Calculated band gap, volume per atom and density for crystals that contain sodium

We calculated band gap, volume per atom and density for 10 crystals that contain sodium. The method was PBEsol, and the program was SIESTA.

| crystal | structure | band gap (eV) | volume per atom (Å³) | density (g/cm³) |
|---|---|---|---|---|
| Na4LiF5 | I4/mmm | 6.2 | 11.8 | 2.73 |
| NaAgRe2O8 | I-4 | 2.3 | 13.7 | 6.36 |
| NaTaN2 | R-3m | 1.3 | 11.9 | 8.12 |
| Na3PSe4 | I-43m | 1.0 | 24.0 | 3.60 |
| Na2Cu2TeSe | P4mm | 0.3 | 20.2 | 5.20 |
| K2NaNb3S9 | P3m1 | 0.2 | 23.0 | 3.22 |
| Na3As | P6_3/mmc | 0.2 | 24.8 | 2.40 |
| NaNi2Au2P4 | P-3m1 | 0.0 | 17.0 | 7.14 |
| NaTl3 | Cu3Au type | 0.0 | 27.3 | 9.66 |
| NaCuHgTe2 | P-4m2 | 0.0 | 27.3 | 6.59 |

Sorting by the volume per atom roughly sorts the crystals by the band gap in reverse. One exception involves Na3PSe4 and NaNi2Au2P4. Of the two, Na3PSe4 has the larger volume per atom, 24.0 Å³ to 17.0 Å³. Its band gap, at 1.0 eV, is larger than the 0.0 eV of NaNi2Au2P4. Consider Na4LiF5 and NaTaN2. Their volume per atom is almost equal, at 11.8 Å³ and 11.9 Å³. Their band gap is not, at 6.2 eV and 1.3 eV.

Calculations of this kind do not show whether all of these crystals can be made. Some exist only on paper.